For 15 crystals that contain indium, the volume per atom and density were calculated with r2SCAN+SOC. The calculations were run in VASP, and the results are collected in the table. The mean atomic mass is not a calculated result but follows from the formula.

```
crystal	structure	volume per atom (Å³)	density (g/cm³)	mean atomic mass (u)
InSb	zinc blende	35.3	5.571	118
GaInTe3	R32	30.5	6.178	113
AlIn5Sb6	Cm	34.2	5.389	111
In5Sb3As2	I-4m2	32.5	5.567	109
ScIn3	Cu3Au type	22.7	7.118	97
AlIn2Sb2As	Pm	30.9	5.152	96
InAs	zinc blende	28.5	5.533	95
InAs	wurtzite	28.5	5.533	95
GaInSe3	R32	23.7	5.901	84
InN	zinc blende	15.7	6.831	64
InN	rock salt	12.7	8.443	64
GaInO3	R32	11.2	6.887	47
InF3	ReO3 type	17.8	4.007	43
Sc2AlInN4	P4/mmm	11.1	5.363	36
InB2PN2	P3m1	11.1	4.864	33
```

When the crystals are compared by mean atomic mass, those with the higher values are mostly found to have a larger volume per atom too. ScIn3 and InAs (zinc blende) go against this. Although the mean atomic mass of ScIn3 (97 u) is higher than that of InAs (zinc blende) (95 u), a smaller volume per atom is obtained for ScIn3: 22.7 Å³ against 28.5 Å³. A mean volume per atom of 12.6 Å³ is found for the 4 crystals that contain nitrogen, compared with 26.9 Å³ for the rest.